The table lists elastic constant C12, shear modulus and maximum zone-centre phonon frequency without LO shift for 11 crystals of three elements, calculated with CHGNet 0.3.0 in the chgnet package.

| crystal | structure | C12 (GPa) | shear modulus (GPa) | max. phonon at Γ, no LO shift (cm⁻¹) |
|---|---|---|---|---|
| CrMoO6 | P4/mmm | 181.6 | 73.4 | 706.92 |
| MgCrO3 | cubic perovskite | 144.7 | 17.8 | 538.51 |
| TaSbO5 | I4mm | 136.5 | 45.9 | 941.11 |
| ScInO3 | R3c | 119.1 | 54.3 | 561.79 |
| Mn3Co2O5 | R-3m | 99.8 | 31.4 | 358.16 |
| MgZn2O3 | P3m1 | 88.1 | 30.4 | 551.39 |
| BaSnO3 | cubic perovskite | 74.4 | 53.8 | 512.14 |
| CrReO6 | P4/mmm | 43.6 | 80.2 | 725.73 |
| Zn2SeS | P-4m2 | 21.6 | 19.6 | 249.93 |
| CsGeI3 | cubic perovskite | 17.5 | 4.1 | 61.08 |
| MoTe2O9 | P4/mmm | 15.5 | 97.5 | 806.68 |

Crystals with a higher maximum zone-centre phonon frequency without LO shift tend to have a higher shear modulus as well, though not in every case. The tendency does not hold for TaSbO5 and CrMoO6. Although the maximum zone-centre phonon frequency without LO shift of TaSbO5 is higher (941.11 cm⁻¹ compared with 706.92 cm⁻¹), its shear modulus of 45.9 GPa is lower than the 73.4 GPa of CrMoO6.